## Minimum direct gaps of crystals that contain arsenic

For 8 crystals that contain arsenic I calculated the minimum direct gaps with rMGGAC, using VASP 6.6.1, and collected the results below. Before these calculations, the structures had been relaxed with r2SCAN. No calculation is behind the mean atomic mass. It is read off the formula.

| crystal | structure | minimum direct gap (eV) | mean atomic mass (u) |
|---|---|---|---|
| In4SbAsP2 | I-42m | 1.2 | 89.7 |
| CsZnAs | P-6m2 | 1.4 | 91.1 |
| BeAl2SiAs4 | I-42m | 1.9 | 48.8 |
| AlAs | zinc blende | 3.7 | 51.0 |
| AlIn2As3 | P3m1 | 1.7 | 80.2 |
| NaSrAs | half-Heusler | 2.4 | 61.8 |
| Ga4SbAsP2 | I-42m | 1.5 | 67.2 |
| SrAsH | R3m | 2.3 | 54.5 |

There is a rough inverse trend. A higher mean atomic mass usually comes with a smaller minimum direct gap. Compare NaSrAs and BeAl2SiAs4: NaSrAs has a mean atomic mass of 61.8 u and BeAl2SiAs4 one of 48.8 u, so NaSrAs has the higher mean atomic mass. Its minimum direct gap is larger, though: 2.4 eV for NaSrAs, 1.9 eV for BeAl2SiAs4. Of all the crystals here, In4SbAsP2 has the smallest minimum direct gap, 1.2 eV, and AlAs the largest, 3.7 eV.